For 8 point defects in crystals that contain lead, the outward shift of the neighbours, defect formation energy and maximum gap near the Fermi level were calculated with r2SCAN, using VASP, and are listed below.

```
crystal      crystal structure                                             defect  mean outward shift of neighbours (Å)  defect formation energy (eV)  max. gap near the Fermi level (eV)
BaTi2PbO6                 Amm2          O vacancy (site 2 of 4), cell of 29 atoms                                  0.14                          5.36                                 1.8
MgPb3S4                   R-3m         Pb vacancy (site 1 of 2), cell of 31 atoms                                  0.09                          2.53                                 0.8
PbHBrO                    Pnma                       Pb vacancy, cell of 31 atoms                                  0.25                          4.95                                 3.2
CdPbTeSe                   R3m                       Te vacancy, cell of 27 atoms                                 −0.12                          1.88                                 0.2
Sn2Pb3Te4Se                R3m  Se-on-Sn antisite (site 2 of 2), cell of 30 atoms                                  0.04                          1.45                                 0.3
Pb2SeS                  P4/mmm                        S vacancy, cell of 31 atoms                                 −0.11                          2.30                                 0.3
Pb5Se2S3                  R-3m                       Se vacancy, cell of 29 atoms                                 −0.11                          2.53                                 0.4
ZrTiPb2O6                 Pmm2         O vacancy (next to 2 Zr), cell of 29 atoms                                  0.03                          5.63                                 1.5
```

As a tendency, the crystals with the higher defect formation energies also have the larger maximum gaps near the Fermi level. The tendency does not hold for the O vacancy in ZrTiPb2O6 compared with the Pb vacancy in PbHBrO. Although the defect formation energy of the O vacancy in ZrTiPb2O6 is higher, at 5.63 eV against 4.95 eV, its maximum gap near the Fermi level of 1.5 eV is smaller than the 3.2 eV of the Pb vacancy in PbHBrO.

All defects carry no charge. Their energies refer to exchange of atoms with the pure elements.